This table holds calculated outward shift of the neighbours, density of states near the Fermi level and maximum shift of a host atom for 10 indium vacancies. The method was r2SCAN, and the program was the unnamed code.

| crystal | crystal structure | defect | mean outward shift of neighbours (Å) | DOS within 0.4 eV of the Fermi level (states/eV per atom) | max. shift of a host atom (Å) |
|---|---|---|---|---|---|
| In5Ag2 | C2/m | In vacancy (site 3 of 3), cell of 27 atoms | -0.18 | 0.4 | 1.40 |
| Al3GaIn2As6 | C2/m | In vacancy, cell of 35 atoms | -0.12 | 0.3 | 0.64 |
| In3Cu8Ag | R3m | In vacancy (next to 1 Ag, 12 Cu and 3 In), cell of 35 atoms | -0.05 | 0.3 | 0.37 |
| Ca2In8Ag | P4/mmm | In vacancy (site 1 of 3), cell of 32 atoms | -0.05 | 0.4 | 0.18 |
| In2Ni3S2 | R-3m | In vacancy (6-fold site), cell of 27 atoms | 0.13 | 0.4 | 0.14 |
| InAg6Sn | P4/mmm | In vacancy, cell of 31 atoms | -0.04 | 0.3 | 0.13 |
| Mg3ZnIn2 | P-62m | In vacancy, cell of 35 atoms | -0.07 | 0.4 | 0.13 |
| ScInTe2 | R3m | In vacancy, cell of 27 atoms | 0.00 | 0.2 | 0.10 |
| Ca3InO | Pm-3m | In vacancy, cell of 34 atoms | 0.07 | 0.4 | 0.08 |
| LiLaIn6 | P4/mmm | In vacancy (next to 8 In and 4 La), cell of 31 atoms | -0.03 | 0.5 | 0.05 |

The maximum shift of a host atom is largest for the In vacancy in In5Ag2 and smallest for the In vacancy in LiLaIn6. The two values are 1.40 Å and 0.05 Å. In most cases, where the maximum shift of a host atom is larger, the outward shift of the neighbours is smaller. The In vacancy in In2Ni3S2 goes against this. Its maximum shift of a host atom is larger than that of the In vacancy in LiLaIn6 (0.14 Å against 0.05 Å). Yet its outward shift of the neighbours is larger (0.13 Å against -0.03 Å).